For 9 crystals of space group P1, the volume per atom and density were calculated with PBE, using VASP 6.6.1, and are given below. The mean atomic mass was taken from the formula and was not calculated.

| crystal | volume per atom (Å³) | mean atomic mass (u) | density (g/cm³) |
|---|---|---|---|
| Te | 46.38 | 127.6 | 4.57 |
| ScTl2PtN3 | 16.57 | 98.7 | 9.89 |
| WCl5 | 32.73 | 60.2 | 3.05 |
| Mg3Zn7S10 | 21.04 | 42.6 | 3.36 |
| ZnO | 13.55 | 40.7 | 4.99 |
| Ga4TlB5N10 | 9.69 | 33.9 | 5.80 |
| Al4C | 14.43 | 24.0 | 2.76 |
| Al4B3P | 12.42 | 21.4 | 2.86 |
| Si2C3 | 13.55 | 18.4 | 2.26 |

The largest volume per atom in the table, 46.38 Å³, was found for Te. The smallest, 9.69 Å³, was found for Ga4TlB5N10. In most cases, a larger volume per atom went with a higher mean atomic mass. The tendency did not hold for Si2C3 and Ga4TlB5N10. Si2C3 had a volume per atom of 13.55 Å³ and a mean atomic mass of 18.4 u, while Ga4TlB5N10 had 9.69 Å³ and 33.9 u, so the larger volume per atom came with the lower mean atomic mass.